Point defects in crystals that contain silicon: distance to the site's neighbours, maximum gap near the Fermi level, substitution energy and change in volume per atom

The following table holds calculated distance to the site's neighbours, maximum gap near the Fermi level, substitution energy and change in volume per atom for 10 point defects in crystals that contain silicon. We run all calculations with PBEsol in the unnamed code.

```
crystal	crystal structure	defect	mean distance to neighbours (Å)	max. gap near the Fermi level (eV)	substitution energy (eV)	change in volume (%)
ScGaSiGeO7	P1	B-doped, cell of 44 atoms	1.4807	3.339	0.492	-2.757
MgSiO3	C2/c	Bi-doped, cell of 40 atoms	2.0950	3.057	7.482	4.760
ScInSi2O7	C2	Pb-doped, cell of 44 atoms	2.3543	2.376	2.220	1.384
Si2GeO6	C2	Sb-doped, cell of 36 atoms	1.9689	2.360	2.732	3.326
SiGe3O8	C2/m	Al-doped, cell of 48 atoms	1.8874	2.308	1.013	0.991
ZnAg2SiS4	Pc	O-doped, cell of 32 atoms	2.2949	1.624	-1.551	-1.365
MgCu2SiS4	Pmn2_1	Sb-doped, cell of 32 atoms	2.5110	1.185	2.585	3.304
Mg2Si2AsP3	C2	Te-doped, cell of 64 atoms	2.7134	1.056	0.903	0.409
Zn4SiSnO8	F-43m	P-doped, cell of 56 atoms	2.1915	0.793	5.344	2.540
Si3Ge	P2/m	Al-doped, cell of 32 atoms	2.4319	0.234	0.774	0.775
```

- In most cases, a larger change in volume per atom goes together with a higher substitution energy.
- The tendency does not hold for Sb-doped Si2GeO6 and P-doped Zn4SiSnO8. With 3.326 % against 2.540 %, Sb-doped Si2GeO6 has the larger change in volume per atom, yet its substitution energy (2.732 eV) is lower than that of P-doped Zn4SiSnO8 (5.344 eV).
- A mean substitution energy of 3.214 eV holds for the 6 crystals that contain oxygen, against 0.678 eV for the remaining ones.

The defects are neutral, and their energies refer to atoms exchanged with the pure elements.